Mean nearest-neighbour distance and work function of films that contain titanium

For 17 films that contain titanium, the mean nearest-neighbour distance and work function were calculated with PBE in VASP and collected in the table below.

\begin{tabular}{lrrrr}
\hline
crystal & crystal structure & film & mean nearest-neighbour distance (Å) & work function (eV) \\
\hline
TiSb2(101) & I4/mcm & 6.6 Å & 2.789 & 4.4 \\
CaTiBePb2(100) & P4/nmm & 4.5 Å & 2.723 & 3.7 \\
TiAl(11-20) & WC type & 5.8 Å & 2.710 & 3.4 \\
TiTa3(010) & Cmmm & 4.7 Å & 2.680 & 4.5 \\
TiTa2Si4Ge2(001) & C222 & 13.4 Å & 2.594 & 4.2 \\
ZrTi2Ni3(100) & – & 8 Å, Zr at the surface & 2.516 & 2.8 \\
TiSi2(110) & Cmcm & 10.3 Å & 2.480 & 3.4 \\
TiNiSi4(11-20) & R-3m & 7.3 Å & 2.346 & 4.5 \\
TiNiSi(001) & Pnma & 3.5 Å & 2.341 & 3.8 \\
TiCo2MoSi2(100) & Pmn2\_1 & 5.4 Å & 2.325 & 4.6 \\
Hf2TiN3(110) & I4/mmm & 4.5 Å & 2.162 & 2.6 \\
ZrTiN(010) & Cmmm & 11.5 Å & 2.146 & 3.3 \\
TiNbCN(11-20) & R3m & 7.7 Å & 2.075 & 3.5 \\
Ti2C(11-20) & R-3m & 4.6 Å & 2.037 & 3.3 \\
Ti2CN(10-10) & R-3m & 3.5 Å & 1.992 & 3.2 \\
TiNbO4(100) & I-4m2 & 7.9 Å & 1.892 & 3.8 \\
TiVO4(100) & P-42\_1m & 6.9 Å & 1.836 & 5.5 \\
\hline
\end{tabular}

TiSb2(101) showed the largest mean nearest-neighbour distance in the table (2.789 Å), while the smallest mean nearest-neighbour distance, 1.836 Å, was found for TiVO4(100). The work function and the mean nearest-neighbour distance showed no evident connection among these crystals.